Films with (11-20) faces: mean nearest-neighbour distance and surface energy

So we have 10 films with (11-20) faces. For each, the table shows the mean nearest-neighbour distance and surface energy, calculated with MACE-MPA-0. The code was MACE.

| crystal | crystal structure | film | mean nearest-neighbour distance (Å) | surface energy (J/m²) |
|---|---|---|---|---|
| HfB2(11-20) | P6/mmm | 6.3 Å | 1.9592 | 3.0 |
| ScCrC2(11-20) | P6_3/mmc | 4.9 Å | 1.8355 | 2.3 |
| Ta2W2CN3(11-20) | P3m1 | 7.3 Å | 2.0900 | 2.2 |
| CoNiPt(11-20) | P3m1 | 6.6 Å | 2.4516 | 2.1 |
| Al2Ni3Cu3(11-20) | R-3m | 8.1 Å | 2.4407 | 1.7 |
| Ag3Pd(11-20) | P-6m2 | 8.4 Å | 2.7969 | 1.0 |
| SrTa2O6(11-20) | P-31m | 5.3 Å | 1.9622 | 0.7 |
| Al2Ga2PdGe(11-20) | R3m | 4.3 Å | 2.5598 | 0.7 |
| BaCd2Sb2(11-20) | P-3m1 | 4.9 Å | 2.9812 | 0.4 |
| SnPbTeSe(11-20) | R3m | 8.9 Å | 2.8771 | 0.2 |

Now compare the mean nearest-neighbour distance with the surface energy. A larger mean nearest-neighbour distance mostly comes with a lower surface energy. Here's an exception. The mean nearest-neighbour distance of CoNiPt(11-20), 2.4516 Å, is larger than the 1.9622 Å of SrTa2O6(11-20). Even so, the surface energy of CoNiPt(11-20) is higher: 2.1 J/m², where SrTa2O6(11-20) has 0.7 J/m². Which crystal has the highest surface energy? That's HfB2(11-20), at 3.0 J/m². The lowest belongs to SnPbTeSe(11-20), at 0.2 J/m².